### Computed density and volume per atom of crystals that contain oxygen

The values in the table were obtained from r2SCAN calculations in VASP and cover the density and volume per atom of 14 crystals that contain oxygen. The column for mean atomic mass was filled in from the formulas, not from the calculations.

<table>
<tr><th>crystal</th><th>density (g/cm³)</th><th>mean atomic mass (u)</th><th>volume per atom (Å³)</th></tr>
<tr><td>BaWO4 (I4_1/amd)</td><td>5.514</td><td>64</td><td>19.333</td></tr>
<tr><td>Sr2CuSO2 (Immm)</td><td>4.659</td><td>50</td><td>17.990</td></tr>
<tr><td>Ba2PbO4 (Pbam)</td><td>7.231</td><td>78</td><td>17.906</td></tr>
<tr><td>Ba3SrTaNbO9 (P3m1)</td><td>6.492</td><td>61</td><td>15.644</td></tr>
<tr><td>Zr3HfO8 (C222)</td><td>5.637</td><td>48</td><td>14.242</td></tr>
<tr><td>TiSiN2O (P2_1)</td><td>2.833</td><td>24</td><td>14.065</td></tr>
<tr><td>MoO3 (ReO3 type)</td><td>4.395</td><td>36</td><td>13.596</td></tr>
<tr><td>Mg3Cu2Cl2O4 (I4/mmm)</td><td>3.792</td><td>30</td><td>13.334</td></tr>
<tr><td>Ca2ZrTiO6 (P4/mmm)</td><td>4.097</td><td>32</td><td>12.776</td></tr>
<tr><td>HfSnO4 (P-42_1m)</td><td>8.126</td><td>60</td><td>12.302</td></tr>
<tr><td>Zn2GeO4 (I-42d)</td><td>5.241</td><td>38</td><td>12.103</td></tr>
<tr><td>Co2CuPtO4 (P2/c)</td><td>9.089</td><td>55</td><td>10.060</td></tr>
<tr><td>LiO (C2/m)</td><td>2.180</td><td>11</td><td>8.735</td></tr>
<tr><td>V2Si2O7 (Fd-3m)</td><td>4.724</td><td>25</td><td>8.629</td></tr>
</table>

- Co2CuPtO4 gave the highest density of all the crystals listed (9.089 g/cm³), and LiO gave the lowest density (2.180 g/cm³).
- Crystals with a higher density mostly had a higher mean atomic mass as well.
- Comparing Co2CuPtO4 with BaWO4 went against the tendency: the density of Co2CuPtO4 was higher (9.089 g/cm³ against 5.514 g/cm³), yet its mean atomic mass was lower (55 u against 64 u).
- BaWO4 had heavier atoms than Co2CuPtO4 and was still less dense. The reason was the volume per atom, which was 19.333 Å³ for BaWO4 and 10.060 Å³ for Co2CuPtO4.